Scope: 11 crystals of space group P-3m1. Quantities: elastic constant C33, elastic constant C13, elastic constant C11 and Young's modulus. All were calculated with MACE-MPA-0 in MACE.

| crystal | C33 (GPa) | C13 (GPa) | C11 (GPa) | Young's modulus (GPa) |
|---|---|---|---|---|
| TaAlN2 | 585 | 101.01 | 533.98 | 381.26 |
| Ti2NbN3 | 365 | 205.67 | 462.13 | 366.71 |
| Zr2TiN3 | 413 | 182.35 | 423.75 | 334.63 |
| HfMoN2 | 526 | 211.06 | 364.17 | 302.82 |
| ZrHfTaN3 | 378 | 239.61 | 431.75 | 274.88 |
| KBa2Ta3O9 | 261 | 119.43 | 273.54 | 216.80 |
| Hf4Cr2BN | 155 | 54.30 | 172.73 | 109.61 |
| ScInAg2O4 | 282 | 66.77 | 164.11 | 92.62 |
| CdCu2SiO4 | 340 | 108.88 | 121.67 | 84.05 |
| LaCd2Ge2 | 71 | 35.46 | 113.29 | 70.67 |
| BaCu2GeO4 | 203 | 52.95 | 44.31 | 27.62 |

The Young's modulus of TaAlN2 is the highest in the set (381.26 GPa). The Young's modulus of BaCu2GeO4 is the lowest (27.62 GPa). The trend is positive. Crystals whose elastic constant C11 is higher usually show a higher Young's modulus. ZrHfTaN3 and Zr2TiN3 do not fit. With 431.75 GPa against 423.75 GPa, ZrHfTaN3 has the higher elastic constant C11. Its Young's modulus, 274.88 GPa, is nonetheless lower than that of Zr2TiN3, 334.63 GPa. The 6 crystals that contain nitrogen have a mean Young's modulus of 294.99 GPa. The others average 98.35 GPa.